This table holds calculated effective electron mass and minimum direct gap for 13 crystals of space group I-42m. The method is LDA, and the program is GPAW. Structures were relaxed beforehand with PBEsol. Unlike the other columns, mean atomic mass is taken from the formula rather than calculated.

```
crystal	electron mass (mₑ)	minimum direct gap (eV)	mean atomic mass (u)
NaAlCd2Te4	0.11	1.027	98.1
Al4Sb2AsP	0.15	0.594	57.2
B4Sb2AsP	0.31	0.817	49.1
RbLaSn2O6	0.33	1.456	55.8
HfCu2HgS4	0.49	0.796	79.3
Hf3SnO8	0.71	3.715	65.2
ZrHf3O8	0.79	4.323	62.9
Li3NbO8	0.87	2.355	20.1
NaTi2BiO6	0.89	2.156	42.4
Cs3NbO8	1.62	3.003	51.6
Na3NbO8	2.07	2.701	24.2
Rb2KNbO8	2.12	2.932	35.9
Rb2KVO8	3.25	1.220	32.4
```

Effective electron mass ranges from 0.11 mₑ for NaAlCd2Te4 to 3.25 mₑ for Rb2KVO8. As mean atomic mass rises, effective electron mass mostly falls. Against this tendency, the mean atomic mass of ZrHf3O8 exceeds that of B4Sb2AsP (62.9 u against 49.1 u), while its effective electron mass is larger: 0.79 mₑ against 0.31 mₑ. Mean effective electron mass: 1.41 mₑ for the 9 crystals that contain oxygen, 0.27 mₑ for the rest.